For 10 crystals that contain oxygen, the net spin moment per atom and band gap on the k-point mesh given here were obtained from r2SCAN calculations carried out with VASP. Before these calculations, all structures were relaxed with PBE+U. A gap below 0.1 eV counts as zero. The column of mean atomic masses is taken from the formulas and does not come from the calculations.

| crystal | net moment per atom (μB) | gap on the k-point mesh (eV) | mean atomic mass (u) |
|---|---|---|---|
| BaNbMn4O8 (P4/m) | 0.000 | 0.0 | 41.28 |
| MnNiPt2O6 (Pbam) | 0.000 | 0.1 | 59.98 |
| Sr2FeGe2O7 (P-42_1m) | 0.000 | 0.3 | 40.69 |
| Cr3Bi2SbO9 (C2/m) | 0.000 | 2.1 | 55.98 |
| Sr3MnPtO6 (R-3c) | 0.000 | 2.1 | 55.35 |
| Ba3V2AlO9 (Cm) | 0.066 | 0.5 | 45.66 |
| MnCo3Ge2O8 (Imma) | 0.143 | 0.6 | 36.07 |
| Ca3Ta2FeO9 (C2) | 0.267 | 0.9 | 45.46 |
| NaLi2V6O12 (P-3) | 0.429 | 0.0 | 25.45 |
| Mn3CrCu4O8 (R-3m) | 0.938 | 0.0 | 37.44 |

The net spin moment per atom and the mean atomic mass tend to move in opposite directions: where the net spin moment per atom is larger, the mean atomic mass is mostly lower. Ba3V2AlO9 and Sr2FeGe2O7 go against this: Ba3V2AlO9 has the larger net spin moment per atom of the two (0.066 μB against 0.000 μB), yet its mean atomic mass is higher (45.66 u against 40.69 u).